**Computed formation energies for crystals that contain palladium**

We calculated the formation energies of 15 crystals that contain palladium with PBE, using CP2K, and list them in the following table. The listed mean atomic mass derives from composition alone, not from the calculations.

```json
[
  {"crystal": "NiPdGe", "structure": "Amm2", "mean atomic mass (u)": 79, "formation energy (eV/atom)": -0.355},
  {"crystal": "Li4In2CdPd", "structure": "R3m", "mean atomic mass (u)": 60, "formation energy (eV/atom)": -0.389},
  {"crystal": "Au5PdSn2", "structure": "Pmm2", "mean atomic mass (u)": 166, "formation energy (eV/atom)": -0.103},
  {"crystal": "TiNiPdPtSi4", "structure": "Pm", "mean atomic mass (u)": 65, "formation energy (eV/atom)": -0.484},
  {"crystal": "Li4Ga2CdPd", "structure": "R3m", "mean atomic mass (u)": 48, "formation energy (eV/atom)": -0.416},
  {"crystal": "Ni3Pd2Pt3Si4", "structure": "Pm", "mean atomic mass (u)": 91, "formation energy (eV/atom)": -0.571},
  {"crystal": "Pd2PtIrSi4", "structure": "Pm", "mean atomic mass (u)": 89, "formation energy (eV/atom)": -0.602},
  {"crystal": "GaNiAgPd", "structure": "Cm", "mean atomic mass (u)": 86, "formation energy (eV/atom)": -0.140},
  {"crystal": "Ni3PdSi4", "structure": "P2_1/m", "mean atomic mass (u)": 49, "formation energy (eV/atom)": -0.458},
  {"crystal": "NiPdRu6Si4", "structure": "Pm", "mean atomic mass (u)": 74, "formation energy (eV/atom)": -0.381},
  {"crystal": "CuPdSiGe3", "structure": "R3m", "mean atomic mass (u)": 69, "formation energy (eV/atom)": -0.012},
  {"crystal": "Al2Cd3Pd3", "structure": "Pmm2", "mean atomic mass (u)": 89, "formation energy (eV/atom)": -0.307},
  {"crystal": "ZrPdSi2", "structure": "Pmn2_1", "mean atomic mass (u)": 63, "formation energy (eV/atom)": -0.619},
  {"crystal": "Li4Al2CdPd", "structure": "R3m", "mean atomic mass (u)": 38, "formation energy (eV/atom)": -0.373},
  {"crystal": "HfPdO3", "structure": "R-3", "mean atomic mass (u)": 67, "formation energy (eV/atom)": -1.947}
]
```

The highest formation energy in the table belongs to CuPdSiGe3 (-0.012 eV/atom), the lowest formation energy to HfPdO3 (-1.947 eV/atom). No clear trend connects mean atomic mass with formation energy in this set.